Calculated degree of spin polarisation near the Fermi level, maximum atomic spin moment and density of states near the Fermi level for a set of crystals of space group P-3m1

The table below lists the degree of spin polarisation near the Fermi level, maximum atomic spin moment and density of states near the Fermi level of 7 crystals of space group P-3m1, calculated with LDA (VWN) in FLEUR. Before these calculations, all structures were relaxed with a different method, PBE. The mean atomic mass column needs no calculation, since it is fixed by the formula of each crystal.

```
crystal   mean atomic mass (u)  degree of spin polarisation (%)  max. spin moment of an atom (μB)  DOS within 0.2 eV of the Fermi level (states/eV per atom)
Al3Co2Ni                  42.9                                2                              0.30                                                      0.693
Pr2O3                     66.0                              100                              1.92                                                      3.517
BaEuSi4                   66.9                               37                              6.66                                                      0.533
Co2Ru3                    84.2                               25                              0.72                                                      1.549
In3Co2Ni                  86.8                               19                              0.71                                                      0.684
CoRu4                     92.6                               10                              1.45                                                      0.933
Co2NiPt3                 127.0                               63                              1.94                                                      1.678
```

- At the two ends of the degree of spin polarisation near the Fermi level range stand Pr2O3, at the top with 100 %, and Al3Co2Ni, at the bottom with 2 %.
- On the whole, the larger the maximum atomic spin moment, the higher the degree of spin polarisation near the Fermi level.
- Compare BaEuSi4 and Pr2O3. The maximum atomic spin moment of BaEuSi4 (6.66 μB) is larger than that of Pr2O3 (1.92 μB), but the degree of spin polarisation near the Fermi level of BaEuSi4 (37 %) is lower than that of Pr2O3 (100 %).